**Crystals that contain niobium: Debye temperature, mean nearest-neighbour distance, Poisson's ratio and longitudinal speed of sound**

The table lists Debye temperature, mean nearest-neighbour distance, Poisson's ratio and longitudinal speed of sound for 11 crystals that contain niobium, calculated with PET-MAD-S 1.6 in UPET.

```
crystal          structure  elastic Debye temperature (K)  mean nearest-neighbour distance (Å)  Poisson's ratio  longitudinal speed of sound (km/s)
TaNbSe8               P422                         269.52                               2.5714             0.18                               3.736
ZrNbMo2               P2/m                         312.53                               2.8155             0.34                               4.948
TaNbAs2               Imm2                         383.71                               2.6180             0.25                               5.243
MgNbMo2               P2/m                         390.67                               2.6856             0.32                               5.809
NbO2                rutile                         423.35                               2.0102             0.40                               7.032
TaNbP2                  Pc                         442.61                               2.5335             0.26                               5.870
SrNbO3    cubic perovskite                         542.14                               2.1867             0.29                               7.142
Nb4Si2CN             P-3m1                         543.81                               2.3185             0.28                               7.152
Ta2NbN3              P-6m2                         618.15                               2.2163             0.18                               6.688
NbV3N5                  Cm                         679.11                               1.9319             0.21                               7.301
ZrNbCN                P3m1                         680.17                               2.2546             0.24                               8.024
```

For the mean nearest-neighbour distance, the two ends of the table are NbV3N5 at 1.9319 Å and ZrNbMo2 at 2.8155 Å. Crystals with a larger mean nearest-neighbour distance mostly have a lower longitudinal speed of sound. Compare ZrNbCN with NbO2. With 2.2546 Å, ZrNbCN has a larger mean nearest-neighbour distance than NbO2 (2.0102 Å), and still its longitudinal speed of sound of 8.024 km/s is higher than that of NbO2, which is 7.032 km/s.